Table of density and minimum direct gap for crystals that contain oxygen

PBEsol calculations in Quantum ESPRESSO 7.5 supplied the density and minimum direct gap of the 13 crystals that contain oxygen in the following table.

| crystal | structure | density (g/cm³) | minimum direct gap (eV) |
|---|---|---|---|
| Ba3Ti2SnO9 | P4/mmm | 6.515 | 1.986 |
| CaMgO2 | Pmmn | 3.478 | 4.310 |
| Ba2ScNbO6 | Fm-3m | 6.127 | 2.737 |
| Sr2VGaO6 | Fm-3m | 5.783 | 1.599 |
| Zr3TiO8 | P-4m2 | 5.804 | 2.353 |
| ZrSiO4 | P6_3mc | 2.172 | 5.024 |
| YScO3 | P2_1/m | 4.799 | 4.376 |
| KTaO3 | Cmcm | 4.511 | 4.160 |
| K2TeOF4 | Cmcm | 3.431 | 4.849 |
| Ba2ScTaO6 | Fm-3m | 7.214 | 3.105 |
| ZnSnO3 | I4/mcm | 6.551 | 0.615 |
| Li2TaNbO6 | Fm-3m | 5.286 | 1.972 |
| Ti3SnPb2O9 | P4/mmm | 7.580 | 1.299 |

The minimum direct gap ranges from 0.615 eV for ZnSnO3 to 5.024 eV for ZrSiO4. Sorting the table by density shows the minimum direct gap decreasing for the most part. The tendency fails for Ba2ScTaO6 relative to Sr2VGaO6: the density is higher for Ba2ScTaO6 (7.214 g/cm³, as against 5.783 g/cm³), whereas the minimum direct gap is larger (3.105 eV, as against 1.599 eV).